A table of formation energy, density and lattice parameter a for crystals of space group P4_2/mmc

For this table we took 6 crystals of space group P4_2/mmc and ran SCAN calculations in VASP to get their formation energy, density and lattice parameter a. The mean atomic mass column came from the formulas, not from the calculations.

```
crystal	formation energy (eV/atom)	mean atomic mass (u)	density (g/cm³)	a (Å)
PdS	-0.506	69.24	6.2	3.4872
PtSe	-0.398	137.03	10.8	3.6375
PtS	-0.595	113.57	10.4	3.4654
PtTe	-0.398	161.34	10.4	3.9165
SnS	-0.120	75.38	4.8	3.6583
PtO	-0.429	105.54	13.8	3.1047
```

Of all the crystals, PtTe had the largest lattice parameter a, 3.9165 Å, and PtO had the smallest lattice parameter a, 3.1047 Å. On the whole, formation energy and lattice parameter a moved together here. Where the formation energy was higher, the lattice parameter a was mostly larger. One exception was SnS against PtTe. SnS had the higher formation energy (-0.120 eV/atom against -0.398 eV/atom), yet its lattice parameter a was smaller, 3.6583 Å against 3.9165 Å. Swapping one element for the next one down its group, as in PtO 3.1047 Å, PtS 3.4654 Å, PtSe 3.6375 Å, PtTe 3.9165 Å, raised the lattice parameter a at each step.